For this exercise I calculated the Fermi velocities of 11 crystals that contain tantalum with LDA, running ABINIT 10.8.3, and collected the results in the table below. I took crystal structures that had already been relaxed with PBE. The mean atomic mass in the table is not a result of the calculations. It follows from the formula alone.

```
crystal	structure	mean atomic mass (u)	mean Fermi velocity (×10⁵ m/s)
TaNbCN	P3m1	75.0	4.533
TaNbN2	P-6m2	75.5	4.330
TaSi2	I4/mmm	79.0	7.342
TaC	P6_3/mmc	96.5	6.052
TaC	rock salt	96.5	9.344
TaAl	R-3m	104.0	4.731
TaAl	Cmmm	104.0	5.605
TaMo2	CdI2 type	124.3	7.121
TaWMo2	Heusler	139.2	7.078
TaRu	CsCl type	141.0	3.336
TaW	Cmmm	182.4	6.477
```

The Fermi velocity and mean atomic mass columns show no clear relation to each other. No crystal in the table has a Fermi velocity above that of TaC (rock salt) (9.344 ×10⁵ m/s) or below that of TaRu (3.336 ×10⁵ m/s).